Crystals of space group Cm compared by densities of states near the Fermi level

Here are 11 crystals of space group Cm, with their densities of states near the Fermi level as calculated with r2SCAN using VASP. These values rest on structures that had already been relaxed with a different method, PBEsol. Mean atomic mass comes straight from the formula rather than from the calculations.

```
crystal      DOS within 0.2 eV of the Fermi level (states/eV per atom)  mean atomic mass (u)
Bi2Sb2P3Cl3                                                      0.264                    86
Al2B2AsN3                                                        0.132                    24
TaWMoSi6                                                         0.240                    70
PtTeS                                                            0.491                   118
In2SbN                                                           0.154                    91
WSiGe                                                            0.106                    95
Al4Co3                                                           0.576                    41
Hf2NbW2N5                                                        0.290                    89
Hf2Ti2NbN5                                                       0.294                    62
Al5CoPt                                                          0.351                    56
Al3Ga2As3N2                                                      0.025                    47
```

Al4Co3 tops the list for density of states near the Fermi level with 0.576 states/eV per atom, while Al3Ga2As3N2 comes last with 0.025 states/eV per atom. As for mean atomic mass and density of states near the Fermi level, the table gives no sign that one tracks the other. On average, the density of states near the Fermi level comes to 0.179 states/eV per atom for the 5 crystals that contain nitrogen, and to 0.338 states/eV per atom for the rest.